For 7 point defects in crystals that contain nitrogen, the table gives outward shift of the neighbours, maximum gap near the Fermi level and maximum shift of a host atom. The values come from r2SCAN calculations that I run in the unnamed plane-wave code.

```
crystal   crystal structure                                             defect  mean outward shift of neighbours (Å)  max. gap near the Fermi level (eV)  max. shift of a host atom (Å)
Mg3BN3               P4/mmm         Mg vacancy (4-fold site), cell of 55 atoms                                 0.090                                0.23                            0.1
In4As2PN                 Cm                        N vacancy, cell of 31 atoms                                 0.114                                0.39                            0.6
InN                wurtzite                        N vacancy, cell of 35 atoms                                −0.046                                1.12                            0.1
NaScNCl                 R3m                        N vacancy, cell of 51 atoms                                 0.114                                1.75                            0.1
Sc3InN4                Pmm2  In-on-Sc antisite (site 2 of 3), cell of 32 atoms                                 0.046                                1.78                            0.1
NaNO3                  R-3c                        N vacancy, cell of 29 atoms                                −0.360                                1.79                            1.0
Ga3AlN4                P3m1          N vacancy (site 3 of 4), cell of 31 atoms                                −0.066                                2.09                            0.1
```

As a rule, though not a strict one, a crystal with a larger maximum gap near the Fermi level has a smaller outward shift of the neighbours. Against this tendency, the N vacancy in NaScNCl has a larger maximum gap near the Fermi level than the Mg vacancy in Mg3BN3 (1.75 eV against 0.23 eV) and yet a larger outward shift of the neighbours (0.114 Å against 0.090 Å).